The table below lists the lattice parameter a, longitudinal speed of sound and Young's modulus of 13 crystals with the rock-salt structure, all calculated with PET-OMat-S in UPET.

```
crystal   a (Å)  longitudinal speed of sound (km/s)  Young's modulus (GPa)
VC       4.1611                                 9.8                    512
NbC      4.5046                                 8.0                    382
TmN      4.8124                                 5.7                    322
YAs      5.8302                                 5.0                    119
BeSe     4.9218                                 5.2                    118
ScS      5.2215                                 6.5                    105
ZnSe     5.3810                                 4.4                     86
CdS      5.5043                                 4.4                     84
ZnTe     5.7839                                 3.7                     70
HgTe     6.1494                                 2.9                     50
InS      5.6909                                 3.8                     48
YSe      5.7689                                 4.1                     48
NaH      4.8310                                 6.0                     43
```

Most of the time, the crystals whose longitudinal speed of sound is higher are also the ones whose Young's modulus is higher. This does not hold for NaH and ZnSe, though: the longitudinal speed of sound of NaH is higher (6.0 km/s compared with 4.4 km/s), yet its Young's modulus is lower than that of ZnSe (43 GPa compared with 86 GPa). Looking at the Young's modulus, the two ends are VC (512 GPa) and NaH (43 GPa).